The table below lists the minimum optical phonon frequency, volume per atom and formation energy of 13 crystals that contain oxygen, all calculated with r2SCAN+rVV10 in the unnamed plane-wave code.

| crystal | structure | min. optical phonon at Γ (cm⁻¹) | volume per atom (Å³) | formation energy (eV/atom) |
|---|---|---|---|---|
| NbI2O | C2 | 55 | 27.1 | −1.672 |
| LaBiI2O2 | P4mm | 24 | 25.4 | −2.215 |
| PbSO | P4/nmm | −104 | 17.3 | −0.385 |
| Nb2O5 | Pmmn | 37 | 13.9 | −2.903 |
| Cu3AgO2 | R-3m | 81 | 13.9 | −0.433 |
| Ba2TaAlO6 | Fm-3m | 143 | 12.6 | −3.380 |
| Lu2Hf2O7 | Fd-3m | 25 | 12.5 | −3.824 |
| ScZnInO4 | R3m | 82 | 12.5 | −2.474 |
| Sr2HfGeO6 | Fm-3m | −82 | 12.2 | −3.157 |
| ScInO3 | R-3 | 145 | 12.1 | −2.885 |
| ScAlIn2O6 | P-6m2 | 86 | 11.8 | −2.698 |
| Al2O3 | C2/m | 198 | 9.3 | −3.346 |
| Be3HgO4 | I-42m | 149 | 8.9 | −2.083 |

The volume per atom and the minimum optical phonon frequency pull in opposite directions. A larger volume per atom usually means a lower minimum optical phonon frequency. Not every crystal fits, though. Cu3AgO2 has a volume per atom of 13.9 Å³ against 12.2 Å³ for Sr2HfGeO6, but its minimum optical phonon frequency, at 81 cm⁻¹, is higher than the −82 cm⁻¹ of Sr2HfGeO6. The highest minimum optical phonon frequency belongs to Al2O3 and the lowest minimum optical phonon frequency to PbSO, with 198 cm⁻¹ and −104 cm⁻¹ respectively. Sr2HfGeO6 and ScInO3 have nearly the same volume per atom (12.2 Å³ and 12.1 Å³), but their values of minimum optical phonon frequency differ clearly: −82 cm⁻¹ against 145 cm⁻¹. If a phonon frequency in this table is negative, read it as imaginary. In that case the structure is not stable as it stands.